**Results for crystals of two elements: elastic constant C44 and shear modulus**

Listed below are 11 crystals of two elements with their elastic constant C44 and shear modulus. All values were calculated with PBEsol, using the unnamed plane-wave code.

```json
[
  {"crystal": "Pd8Mo (I4/mmm)", "C44 (GPa)": 110.8, "shear modulus (GPa)": 79.0},
  {"crystal": "Sn3N4 (P6_3/m)", "C44 (GPa)": 33.9, "shear modulus (GPa)": 31.4},
  {"crystal": "SnSb (rock salt)", "C44 (GPa)": 16.0, "shear modulus (GPa)": 28.6},
  {"crystal": "LaAg2 (P6/mmm)", "C44 (GPa)": 24.7, "shear modulus (GPa)": 19.8},
  {"crystal": "In3Rh2 (P-3m1)", "C44 (GPa)": 38.9, "shear modulus (GPa)": 47.7},
  {"crystal": "HgS (zinc blende)", "C44 (GPa)": 24.3, "shear modulus (GPa)": 15.7},
  {"crystal": "ScFe2 (cubic Laves)", "C44 (GPa)": 84.3, "shear modulus (GPa)": 72.7},
  {"crystal": "Ni4W (I4/m)", "C44 (GPa)": 159.8, "shear modulus (GPa)": 109.3},
  {"crystal": "BaAl2 (cubic Laves)", "C44 (GPa)": 34.3, "shear modulus (GPa)": 33.7},
  {"crystal": "Ni3O4 (Fd-3m)", "C44 (GPa)": 67.0, "shear modulus (GPa)": 59.3},
  {"crystal": "Ta3Ir (Pm-3n)", "C44 (GPa)": 99.6, "shear modulus (GPa)": 131.2}
]
```

As a rule, though with exceptions, a crystal with a higher shear modulus here also has a higher elastic constant C44. One exception: SnSb has a higher shear modulus than LaAg2, 28.6 GPa against 19.8 GPa, but a lower elastic constant C44, 16.0 GPa against 24.7 GPa. The shear modulus ranges from 15.7 GPa for HgS to 131.2 GPa for Ta3Ir.